### Crystals of the WC type compared by lattice parameter c, density of states near the Fermi level and Fermi velocity

Each row of the table belongs to one of 8 crystals of the WC type and shows its lattice parameter c, density of states near the Fermi level and Fermi velocity, as the unnamed code calculates them with HSE06.

```
crystal	c (Å)	DOS within 0.2 eV of the Fermi level (states/eV per atom)	mean Fermi velocity (×10⁵ m/s)
MoC	2.802	0.153	6.433
MoP	3.173	0.289	7.853
AgPd	4.641	0.355	7.740
WN	2.874	0.426	8.402
VSe	3.220	0.607	4.128
NbC	2.844	0.651	4.337
TaC	2.855	0.659	4.432
YTe	4.018	1.168	3.186
```

The smallest lattice parameter c belongs to MoC (2.802 Å), the largest lattice parameter c to AgPd (4.641 Å). The density of states near the Fermi level does not follow the lattice parameter c in any clear way here.